## Table of densities of states near the Fermi level for crystals of four elements

For this table I ran VASP 6.6.1 with LDA on 12 crystals of four elements and took their densities of states near the Fermi level from the output. All structures had been relaxed with PBEsol first, and I used them as they were. Keep in mind that the mean atomic mass is not a computed result. It is fixed by the composition.

| crystal | mean atomic mass (u) | DOS within 0.2 eV of the Fermi level (states/eV per atom) |
|---|---|---|
| TlSbPBr (R3m) | 109 | 0.1 |
| Zn3CdTe3Se (P4/mmm) | 96 | 0.5 |
| Fe3Co3Pb2C2 (P-4m2) | 78 | 0.9 |
| SnPbSO2 (I4mm) | 78 | 0.4 |
| TiTaWC3 (Imm2) | 75 | 0.3 |
| Co3Mo3SiGe2 (P-6) | 71 | 1.3 |
| CoNiCuRu (I-4m2) | 71 | 1.4 |
| CsCuBrCl2 (Cmcm) | 69 | 0.9 |
| NaSr2OsS6 (Fm-3m) | 58 | 0.9 |
| MnZnSeS (R3m) | 58 | 0.6 |
| NbSi2SnC2 (P3m1) | 49 | 0.7 |
| Ti3MoCN3 (Amm2) | 37 | 0.3 |

Of all the crystals here, CoNiCuRu has the highest density of states near the Fermi level, 1.4 states/eV per atom, and TlSbPBr the lowest density of states near the Fermi level, 0.1 states/eV per atom. I looked for a trend between mean atomic mass and density of states near the Fermi level, but the values look scattered. Among the 3 crystals that contain cobalt, the mean density of states near the Fermi level is 1.2 states/eV per atom, compared with 0.5 states/eV per atom for the remaining ones.